This table holds the formation energy, density of states near the Fermi level and mean nearest-neighbour distance of 6 crystals of space group P4/mbm. All values were computed in VASP at the mBEEF level.

```
crystal   formation energy (eV/atom)  DOS within 0.2 eV of the Fermi level (states/eV per atom)  mean nearest-neighbour distance (Å)
Mo3B2                        -0.3234                                                        0.5                                2.175
Al2Mo3                        0.0048                                                        0.7                                2.520
Zr2WSi2                      -0.7068                                                        0.3                                2.543
Mo3C2                         0.3274                                                        0.6                                2.236
Zr2TaSi2                     -0.8063                                                        0.4                                2.570
Zr2NbSi2                     -0.8464                                                        0.4                                2.576
```

The formation energy and the mean nearest-neighbour distance tend to run against each other. A higher formation energy usually comes with a smaller mean nearest-neighbour distance. Compare Al2Mo3 and Mo3B2: the formation energy is 0.0048 eV/atom for Al2Mo3 and -0.3234 eV/atom for Mo3B2, while the mean nearest-neighbour distance is 2.520 Å and 2.175 Å. So here the higher formation energy goes with the larger mean nearest-neighbour distance. The largest mean nearest-neighbour distance in the set belongs to Zr2NbSi2 at 2.576 Å, the smallest to Mo3B2 at 2.175 Å.